Listed here are 20 crystals of space group R3 together with their Young's modulus and lattice parameter a, which were obtained from SevenNet-l3i5+D3(BJ) calculations in SevenNet.

| crystal | Young's modulus (GPa) | a (Å) |
|---|---|---|
| La5AlO9 | 53 | 6.5319 |
| ScAlGa2S6 | 76 | 6.1800 |
| La5ScO9 | 79 | 6.6610 |
| Y3SbO6 | 106 | 5.8872 |
| La2YScO6 | 149 | 5.8888 |
| HfZn2PbO6 | 151 | 5.3904 |
| MgCdSn2O6 | 153 | 5.4272 |
| Li4Ta3NbO12 | 165 | 5.1590 |
| LaY2AlO6 | 168 | 5.7202 |
| LaYScAlO6 | 172 | 5.6291 |
| MgCdGe2O6 | 183 | 5.0883 |
| ScGa2InO6 | 183 | 5.2515 |
| HfZn2SnO6 | 187 | 5.3158 |
| LaSc2AlO6 | 205 | 5.4501 |
| HfZn2GeO6 | 222 | 5.1803 |
| Mg4Ti2SiGeO12 | 227 | 4.9886 |
| ScAlGa2O6 | 234 | 5.0601 |
| HfZn2SiO6 | 255 | 5.0902 |
| Al5GaN6 | 284 | 5.4051 |
| ScAl3O6 | 297 | 4.9236 |

At the upper end of the range of lattice parameter a lies La5ScO9 with 6.6610 Å, and at the lower end ScAl3O6 with 4.9236 Å. There is a general tendency for the Young's modulus to be lower where the lattice parameter a is larger. This does not hold for Al5GaN6 compared with MgCdGe2O6. With a larger lattice parameter a, 5.4051 Å versus 5.0883 Å, Al5GaN6 nonetheless has a higher Young's modulus, 284 GPa versus 183 GPa. Going down the group of the exchanged element, the lattice parameter a grows with every step (HfZn2SiO6 5.0902 Å, HfZn2GeO6 5.1803 Å, HfZn2SnO6 5.3158 Å, HfZn2PbO6 5.3904 Å).